This table summarises the substitution energy and maximum gap near the Fermi level of 7 point defects in crystals that contain oxygen. Each value comes from a PBE calculation run in ABINIT.

| crystal | crystal structure | defect | substitution energy (eV) | max. gap near the Fermi level (eV) |
|---|---|---|---|---|
| Zn3CdO4 | P3m1 | Li-doped, cell of 32 atoms | 0.360 | 0.58 |
| Mg3Zn5O8 | Imm2 | Bi-doped, cell of 32 atoms | 5.197 | 1.61 |
| Si3GeO8 | Cmmm | Ag-doped, cell of 24 atoms | 10.231 | 1.99 |
| CsHSO4 | P2_1/c | F-doped, cell of 28 atoms | 0.352 | 3.04 |
| ZrHf2TiO8 | I-42m | La-doped, cell of 48 atoms | 2.812 | 3.26 |
| Al2O3 | R-3c | Sn-doped, cell of 40 atoms | 7.037 | 3.47 |
| HfSiO4 | I4_1/amd | Sc-doped, cell of 36 atoms | 3.111 | 5.13 |

The largest maximum gap near the Fermi level in the table belongs to Sc-doped HfSiO4, at 5.13 eV, and the smallest to Li-doped Zn3CdO4, at 0.58 eV. There is no obvious connection between the substitution energy and the maximum gap near the Fermi level of these crystals.